## Computed minimum optical phonon frequency, elastic constant C12, shear modulus and elastic constant C13 of crystals that contain germanium

I calculated minimum optical phonon frequency, elastic constant C12, shear modulus and elastic constant C13 for 11 crystals that contain germanium with PET-OMat-S, using UPET. The results are collected in the table below.

```json
[
  {"crystal": "Ge13Pb3 (P3m1)", "min. optical phonon at Γ (cm⁻¹)": 20, "C12 (GPa)": 30, "shear modulus (GPa)": 25, "C13 (GPa)": 26},
  {"crystal": "LaCdGe (P-6m2)", "min. optical phonon at Γ (cm⁻¹)": -44, "C12 (GPa)": 49, "shear modulus (GPa)": 37, "C13 (GPa)": 29},
  {"crystal": "NaMgGa2Ge2 (P3m1)", "min. optical phonon at Γ (cm⁻¹)": 84, "C12 (GPa)": 64, "shear modulus (GPa)": 9, "C13 (GPa)": 26},
  {"crystal": "ScNbGe4 (I422)", "min. optical phonon at Γ (cm⁻¹)": 76, "C12 (GPa)": 66, "shear modulus (GPa)": 41, "C13 (GPa)": 54},
  {"crystal": "Zr2SiGeS2 (P-4m2)", "min. optical phonon at Γ (cm⁻¹)": 127, "C12 (GPa)": 68, "shear modulus (GPa)": 85, "C13 (GPa)": 68},
  {"crystal": "HfZn2Ge (P4/mmm)", "min. optical phonon at Γ (cm⁻¹)": 85, "C12 (GPa)": 81, "shear modulus (GPa)": 44, "C13 (GPa)": 61},
  {"crystal": "Hf4Ti2SiGeO16 (P-4m2)", "min. optical phonon at Γ (cm⁻¹)": 71, "C12 (GPa)": 93, "shear modulus (GPa)": 72, "C13 (GPa)": 137},
  {"crystal": "Al3Ni5Ge2 (P4/mmm)", "min. optical phonon at Γ (cm⁻¹)": 57, "C12 (GPa)": 132, "shear modulus (GPa)": 26, "C13 (GPa)": 127},
  {"crystal": "Ti3Mo3SiGe2 (P-62m)", "min. optical phonon at Γ (cm⁻¹)": 115, "C12 (GPa)": 143, "shear modulus (GPa)": 74, "C13 (GPa)": 119},
  {"crystal": "Nb2VSi5Ge (I4mm)", "min. optical phonon at Γ (cm⁻¹)": 111, "C12 (GPa)": 145, "shear modulus (GPa)": 99, "C13 (GPa)": 89},
  {"crystal": "Ni7Si2Ge2 (P3m1)", "min. optical phonon at Γ (cm⁻¹)": 44, "C12 (GPa)": 183, "shear modulus (GPa)": 41, "C13 (GPa)": 102}
]
```

Sorting by minimum optical phonon frequency shows a tendency: the crystals with a higher minimum optical phonon frequency mostly have a higher shear modulus. This does not hold for NaMgGa2Ge2 and Ni7Si2Ge2. Although NaMgGa2Ge2 has the higher minimum optical phonon frequency (84 cm⁻¹ against 44 cm⁻¹), its shear modulus of 9 GPa is lower than that of Ni7Si2Ge2, 41 GPa.

Of all the crystals, Zr2SiGeS2 has the highest minimum optical phonon frequency, at 127 cm⁻¹, and LaCdGe has the lowest, at -44 cm⁻¹. Among the entries, 5 crystals contain silicon. Their mean minimum optical phonon frequency comes to 94 cm⁻¹, while the remaining crystals give 46 cm⁻¹.

The table gives phonon frequencies. I have written imaginary ones as negative values, and each of them indicates that the structure is not stable in this arrangement.